For this exercise I calculated the minimum direct gaps of 8 crystals that contain cadmium with PBE+U, running Elk, and collected the results in the table below. I took crystal structures that had already been relaxed with PBE. I did not calculate the mean atomic mass. It comes directly from the chemical formula.

```
crystal       structure  minimum direct gap (eV)  mean atomic mass (u)
CdF2           fluorite                      3.5                 50.14
CdZnS2            P-4m2                      1.5                 60.48
Zn3CdSe2S2         Cmm2                      1.4                 66.33
ZnCdSeS            P3m1                      1.3                 72.21
CdS         zinc blende                      1.0                 72.23
ZnCdSe2           P-4m2                      0.8                 83.93
Cd2SeS            P-4m2                      0.7                 83.96
ZnCdTe2           P-4m2                      0.8                108.25
```

A higher mean atomic mass tends to come with a smaller minimum direct gap here, although the pattern is not strict. Among the exceptions I count ZnCdTe2 and Cd2SeS. Here the crystal with the higher mean atomic mass, ZnCdTe2 (108.25 u against 83.96 u), has the larger minimum direct gap (0.8 eV against 0.7 eV). The minimum direct gap ranges from 0.7 eV for Cd2SeS up to 3.5 eV for CdF2.